# Crystals of space group R3m: minimum optical phonon frequency, Debye temperature and elastic constant C44

Below are minimum optical phonon frequency, Debye temperature and elastic constant C44 for 9 crystals of space group R3m. They come from calculations with PBE, carried out in the unnamed code.

| crystal | min. optical phonon at Γ (cm⁻¹) | elastic Debye temperature (K) | C44 (GPa) |
|---|---|---|---|
| YSc3AlN5 | 109.05 | 768.9 | 128 |
| Sc3AlInN5 | 96.66 | 711.6 | 104 |
| Al2Ga3As4P | 47.87 | 363.5 | 37 |
| MgZn4S5 | 43.87 | 344.9 | 24 |
| Zn3Be2Te3Se2 | 34.35 | 266.0 | 25 |
| In4SbAsP2 | 30.78 | 234.6 | 22 |
| Pb4TeSeS2 | 16.31 | 200.8 | 40 |
| MgHgTeSe | 32.32 | 164.4 | 11 |
| InAuSb2 | 23.82 | 75.5 | 2 |

Of all entries, YSc3AlN5 shows the highest minimum optical phonon frequency (109.05 cm⁻¹) and Pb4TeSeS2 the lowest (16.31 cm⁻¹). Crystals with a higher Debye temperature tend to have a higher minimum optical phonon frequency as well, though not in every case. The tendency does not hold for In4SbAsP2 and MgHgTeSe. Although In4SbAsP2 has the higher Debye temperature, 234.6 K compared with 164.4 K, its minimum optical phonon frequency of 30.78 cm⁻¹ is lower than the 32.32 cm⁻¹ of MgHgTeSe. Taking the 3 crystals that contain aluminium separately, their mean minimum optical phonon frequency comes to 84.53 cm⁻¹, while the others average 30.24 cm⁻¹.